For 10 crystals of space group P-3m1 that contain phosphorus we calculated the mean nearest-neighbour distance, band gap and density with r2SCAN in VASP, and the table collects the results.

<table>
<tr><th>crystal</th><th>mean nearest-neighbour distance (Å)</th><th>band gap (eV)</th><th>density (g/cm³)</th></tr>
<tr><td>Cs3P2Br9</td><td>2.78</td><td>1.9</td><td>4.08</td></tr>
<tr><td>CaCd2P2</td><td>2.70</td><td>1.3</td><td>4.83</td></tr>
<tr><td>SrZn2P2</td><td>2.57</td><td>1.1</td><td>4.54</td></tr>
<tr><td>CaBe2P2</td><td>2.36</td><td>1.0</td><td>2.48</td></tr>
<tr><td>Ca2PF</td><td>2.80</td><td>0.7</td><td>2.40</td></tr>
<tr><td>Ag3Bi2PSe6</td><td>2.83</td><td>0.0</td><td>7.43</td></tr>
<tr><td>Ti3PO2</td><td>2.22</td><td>0.0</td><td>4.95</td></tr>
<tr><td>Li2LaYCu4P4</td><td>2.48</td><td>0.0</td><td>5.52</td></tr>
<tr><td>LiYCu2P2</td><td>2.46</td><td>0.0</td><td>5.27</td></tr>
<tr><td>Ga3AsP2</td><td>2.56</td><td>0.0</td><td>5.48</td></tr>
</table>

If you sort by band gap, the density tends to drop as you go along. It is a tendency, not a strict rule. CaCd2P2 and Ca2PF go against the trend. CaCd2P2 has the larger band gap of the two (1.3 eV versus 0.7 eV), but its density of 4.83 g/cm³ is higher than the 2.40 g/cm³ we get for Ca2PF.